Crystals that contain nickel: maximum atomic spin moment and degree of spin polarisation near the Fermi level

Below are 6 crystals that contain nickel. We calculated their maximum atomic spin moment and degree of spin polarisation near the Fermi level with PBE, using FLEUR MaX-R8.1.

```json
[
  {"crystal": "Ni2Pd", "structure": "Immm", "max. spin moment of an atom (μB)": 0.769, "degree of spin polarisation (%)": 82},
  {"crystal": "MnInNiSn", "structure": "F-43m", "max. spin moment of an atom (μB)": 3.722, "degree of spin polarisation (%)": 17},
  {"crystal": "Fe5Ni", "structure": "P-3m1", "max. spin moment of an atom (μB)": 2.587, "degree of spin polarisation (%)": 57},
  {"crystal": "Ni3Cu", "structure": "Cmmm", "max. spin moment of an atom (μB)": 0.635, "degree of spin polarisation (%)": 66},
  {"crystal": "BaSrCoNiO5", "structure": "Pmmm", "max. spin moment of an atom (μB)": 2.369, "degree of spin polarisation (%)": 87},
  {"crystal": "MnNi2Ge", "structure": "Heusler", "max. spin moment of an atom (μB)": 3.365, "degree of spin polarisation (%)": 24}
]
```

The degree of spin polarisation near the Fermi level is highest for BaSrCoNiO5 (87 %) and lowest for MnInNiSn (17 %). As a rule, a larger maximum atomic spin moment comes with a lower degree of spin polarisation near the Fermi level. There may be exceptions. Not all crystals follow it. BaSrCoNiO5 has a larger maximum atomic spin moment than Ni3Cu, 2.369 μB versus 0.635 μB. Its degree of spin polarisation near the Fermi level, however, is higher: 87 % versus 66 %.